Scope: 8 crystals of two elements. Quantities: mean nearest-neighbour distance, elastic constant C12 and elastic constant C11. Method: PBE, run in SIESTA.

```
crystal    structure  mean nearest-neighbour distance (Å)  C12 (GPa)  C11 (GPa)
MgS         wurtzite                               2.4813         44       84.0
FeCo       CsCl type                               2.4715        165      276.3
NiW             R-3m                               2.6803        329      299.4
BP       zinc blende                               1.9825         76      330.3
Ni3Si     Cu3Au type                               2.4788        170      330.4
ScIr3     Cu3Au type                               2.7878        203      332.7
SiC        rock salt                               2.0358        161      380.9
NbW3           Fm-3m                               2.7814        176      463.8
```

Sorting by mean nearest-neighbour distance shows a tendency: a larger mean nearest-neighbour distance is usually paired with a higher elastic constant C12. Compare MgS and FeCo. The mean nearest-neighbour distance is 2.4813 Å for MgS and 2.4715 Å for FeCo, and the elastic constant C12 is 44 GPa for MgS and 165 GPa for FeCo. The crystal with the larger mean nearest-neighbour distance thus has the lower elastic constant C12, against the tendency.